This data set contains 20 point defects in crystals that contain carbon. For each, UPET 0.3.1 with PET-OMat-S provides the calculated distance to the site's neighbours and change in volume per atom.

```
crystal,crystal structure,defect,mean distance to neighbours (Å),change in volume (%)
Ti4HgPbC2,P-6m2,"Ge-doped, cell of 32 atoms",3.062,-1.95
ZrTa2C3,C2/m,16.7% Sc,2.306,-0.32
WMoSiC,Pmm2,"25% N, +0.5% biaxial strain in the (100) plane",2.230,-0.13
Si2Ge2SnC,Cm,"N-doped, cell of 36 atoms",1.902,0.10
Ta3CN2,R32,"O-doped, cell of 24 atoms",2.275,0.15
Hf2CN,C2/m,25% O,2.346,0.18
Si3GeSnC3,P3m1,16.7% N,1.975,0.61
Nb2C,CdI2 type,"Hf-doped, cell of 27 atoms",2.243,0.68
ZrHf2C3,P2/m,8.33% B,2.375,0.87
Hf2SnC,P6_3/mmc,"B-doped, cell of 32 atoms",2.323,0.89
ZrHf2CN,R3m,25% B,2.334,1.19
Ti2Si3C5,P3m1,"Zr-doped, cell of 30 atoms",2.142,1.73
Si5C,P-6m2,25% O,2.070,2.54
TaNbC2,P-3m1,"Bi-doped, cell of 32 atoms",2.361,2.85
ZrHfC2,R-3m,"Cl-doped, cell of 28 atoms",2.550,2.98
Zr2CS,P6_3/mmc,"Si-doped, cell of 32 atoms",2.518,3.01
Si4Ge2SnC3,P3m1,25% Ga,2.080,3.47
SiC,zinc blende,"Ge-doped, cell of 32 atoms",2.201,5.24
Si6GeC5,Cm,16.7% Sb,2.293,9.03
NbC,rock salt,25% Si,2.343,12.61
```

The change in volume per atom and the distance to the site's neighbours show no clear relation in this table. At 3.062 Å, the distance to the site's neighbours of Ge-doped Ti4HgPbC2 is the largest in the table. N-doped Si2Ge2SnC sits at the other end with 1.902 Å.